Listed below are the Poisson's ratio, Young's modulus and lattice parameter a of 14 crystals of space group R3 that contain selenium. All values were obtained from PET-OMAD-S calculations in UPET 0.3.1.

| crystal | Poisson's ratio | Young's modulus (GPa) | a (Å) |
|---|---|---|---|
| Li2TaVSe6 | 0.3362 | 43.09 | 6.42 |
| ScAlGaInSe6 | 0.3511 | 62.56 | 6.64 |
| Ta3MoSe6 | 0.2846 | 159.57 | 5.87 |
| Pd4Te5Se3 | 0.3695 | 65.58 | 9.15 |
| Zr3TeSe3S2 | 0.1912 | 48.50 | 6.44 |
| Pd4TeSe7 | 0.3927 | 57.15 | 8.85 |
| Sc2AlGaSe6 | 0.3311 | 72.49 | 6.59 |
| Pd4Se5S3 | 0.4082 | 51.70 | 8.56 |
| Pd4SeS7 | 0.4239 | 46.59 | 8.34 |
| Mg2SiGeSe6 | 0.2979 | 74.46 | 6.45 |
| Cd6TeSe5 | 0.3690 | 38.07 | 7.53 |
| Sn3TeSe3S2 | 0.2405 | 39.15 | 6.60 |
| Mg2HfGeSe6 | 0.3336 | 60.61 | 6.66 |
| Mg2TiGeSe6 | 0.3448 | 56.83 | 6.57 |

With some exceptions, the crystals with a higher Poisson's ratio are also those with a larger lattice parameter a. Although the Poisson's ratio of Li2TaVSe6 (0.3362) is higher than that of Sn3TeSe3S2 (0.2405), the lattice parameter a of Li2TaVSe6 (6.42 Å) is smaller than that of Sn3TeSe3S2 (6.60 Å). Grouping the table by whether the crystals contain palladium gives a mean lattice parameter a of 8.72 Å for those 4 crystals and 6.58 Å for the others.